The values in the table come from LDA calculations in GPAW 26.7.0 and give the band gaps of 7 crystals that contain strontium. A relaxation with r2SCAN provides the crystal structures used here. The column for mean atomic mass comes from the formula alone and not from the calculations.

| crystal | structure | mean atomic mass (u) | band gap (eV) |
|---|---|---|---|
| SrGeTeO6 | P312 | 42.65 | 3.204 |
| Sr2HfSnO6 | P4/mbm | 56.84 | 2.885 |
| SrTiO3 | cubic perovskite | 36.70 | 1.792 |
| SrCa2P2 | P-3m1 | 45.94 | 1.551 |
| SrNi2BiP | I4mm | 88.99 | 0.000 |
| SrPd2As2 | I4/mmm | 90.06 | 0.000 |
| SrAg2BiP | I4mm | 108.66 | 0.000 |

Of the crystals in the table, 3 contain oxygen. Their mean band gap is 2.627 eV, that of the others 0.388 eV. The mean atomic mass and the band gap largely run against each other: a higher mean atomic mass usually comes with a smaller band gap. The tendency does not hold for SrGeTeO6 and SrTiO3. With 42.65 u against 36.70 u, SrGeTeO6 has the higher mean atomic mass, yet its band gap is larger: 3.204 eV against 1.792 eV.